Calculated shear modulus, effective electron mass and bulk modulus of crystals of space group P-3m1

The values of shear modulus, effective electron mass and bulk modulus in this table are calculated, not measured. They come from PBE runs in CP2K for 11 crystals of space group P-3m1.

| crystal | shear modulus (GPa) | electron mass (mₑ) | bulk modulus (GPa) |
|---|---|---|---|
| Sc2AlN3 | 145.04 | 0.309 | 209.2 |
| ScGa2InO6 | 76.64 | 0.283 | 173.0 |
| LuGa2InO6 | 73.88 | 0.249 | 166.5 |
| ScGaCu2O4 | 49.62 | 0.462 | 138.1 |
| Lu2O3 | 39.82 | 0.404 | 149.0 |
| La2O3 | 37.13 | 0.948 | 115.1 |
| LiSbS2 | 21.94 | 0.238 | 41.9 |
| K2PtC2 | 18.41 | 0.257 | 39.0 |
| Rb2PtC2 | 16.74 | 0.281 | 35.8 |
| AlGaCu2Se4 | 15.71 | 0.110 | 55.0 |
| Ca2PbBr6 | 7.88 | 0.665 | 31.1 |

No clear link between shear modulus and effective electron mass appears here. The effective electron mass is largest for La2O3, with 0.948 mₑ. It is smallest for AlGaCu2Se4, with 0.110 mₑ.

Calculations of this kind do not show whether all of these crystals can be made. Some exist only on paper.